## Listing of maximum gap near the Fermi level and maximum shift of a host atom for point defects in crystals that contain platinum

Below are 7 point defects in crystals that contain platinum with their maximum gap near the Fermi level and maximum shift of a host atom, each calculated in VASP 6.6.1 using rev-vdW-DF2.

| crystal | crystal structure | defect | max. gap near the Fermi level (eV) | max. shift of a host atom (Å) |
|---|---|---|---|---|
| PtSn2Se2S4 | P-3m1 | Pt-on-Sn antisite, cell of 36 atoms | 0.39 | 0.174 |
| PdPtSe2S2 | P-1 | Se-on-S antisite (next to 2 Pd and 1 S), cell of 24 atoms | 0.32 | 0.091 |
| PdPtSe3S | P2_1 | S interstitial, cell of 25 atoms | 0.39 | 0.982 |
| HfPtSe2S2 | Pm | Pt-on-S antisite (next to 1 Hf and 2 Pt), cell of 24 atoms | 0.52 | 0.230 |
| PtSnSe2S2 | P3m1 | Pt-on-S antisite (next to 3 Sn), cell of 24 atoms | 0.68 | 0.241 |
| PtSnSe3S | Pm | Pt-on-Se antisite (site 3 of 6), cell of 24 atoms | 0.29 | 0.315 |
| PtSnS4 | P3m1 | Sn-on-Pt antisite, cell of 24 atoms | 0.69 | 0.183 |

Of all entries, the Sn-on-Pt antisite in PtSnS4 has the largest maximum gap near the Fermi level, 0.69 eV, and the Pt-on-Se antisite in PtSnSe3S the smallest, 0.29 eV. No clear trend links maximum gap near the Fermi level to maximum shift of a host atom in this table.